### Films with (110) faces: density of states near the Fermi level and work function

Using PBEsol in VASP 6.6.1, I worked out the density of states near the Fermi level and work function for 17 films with (110) faces, and these calculated values make up the table below.

```
crystal	crystal structure	film	DOS within 0.2 eV of the Fermi level (states/eV per atom)	work function (eV)
ScCoSn(110)	Fmmm	9.1 Å	0.8	3.6
Al2CoIr(110)	Heusler	6.2 Å	0.7	5.0
NaBi(110)	P4/mmm	12.0 Å	0.5	3.6
Ta4SeS(110)	P4mm	4.7 Å	0.9	4.1
Hf2CN(110)	P4/mmm	4.5 Å	0.3	2.6
LaO(110)	rock salt	3.6 Å	2.0	3.2
NiSi(110)	P4/mmm	9.2 Å	0.5	4.8
Y2Nb2AuPd(110)	–	9 Å, Au at the surface	1.3	3.4
TiRu2Si(110)	–	15 Å, Si at the surface	0.3	4.4
Fe2Co5Ni2Si(110)	P4/mmm	5.2 Å	1.2	4.9
Ta5Nb9Ag6(110)	–	12 Å, Ag at the surface	1.0	4.4
V2MnFe(110)	P4/mmm	6.0 Å	1.0	4.8
YNbPd(110)	–	9 Å, Pd at the surface	1.1	3.4
Zn2PdPt(110)	Pmmm	6.6 Å	0.4	5.0
LaMg2ScGa2(110)	–	9 Å, La at the surface	0.3	3.1
TaAlNiRu(110)	P4mm	8.4 Å	0.7	4.5
RuW2(110)	–	13 Å, Ru at the surface	1.1	4.7
```

No clear trend links the work function to the density of states near the Fermi level in this set of results.